Below are the calculated change in volume per atom and gap between filled and empty levels of 9 lead-doped crystals that contain silicon. All values come from r2SCAN calculations in the unnamed plane-wave code.

| crystal | crystal structure | defect | change in volume (%) | gap between filled and empty levels (eV) |
|---|---|---|---|---|
| SiO2 | rutile | Pb-doped, cell of 48 atoms | 4.5 | 4.1 |
| GaCuSiO4 | Cc | Pb-doped, cell of 42 atoms | 4.0 | 0.0 |
| BaCuSi2P3 | P2_1/m | Pb-doped, cell of 28 atoms | 3.8 | 0.7 |
| In2Si2O7 | C2/m | Pb-doped, cell of 33 atoms | 1.9 | 0.4 |
| Si4GeSnC4 | I-4 | Pb-doped, cell of 40 atoms | 1.9 | 1.0 |
| CdSiP2 | I-42d | Pb-doped, cell of 40 atoms | 1.6 | 0.5 |
| Ag2SiTe3 | Cmc2_1 | Pb-doped, cell of 36 atoms | 1.5 | 0.0 |
| Si | Cmcm | Pb-doped, cell of 60 atoms | 1.4 | 0.7 |
| SiSn6O8 | F-43m | Pb-doped, cell of 30 atoms | 0.6 | 1.6 |

Of the crystals listed, Pb-doped SiO2 has the largest change in volume per atom (4.5 %) and Pb-doped SiSn6O8 the smallest (0.6 %). The change in volume per atom does not follow the gap between filled and empty levels in any clear way here.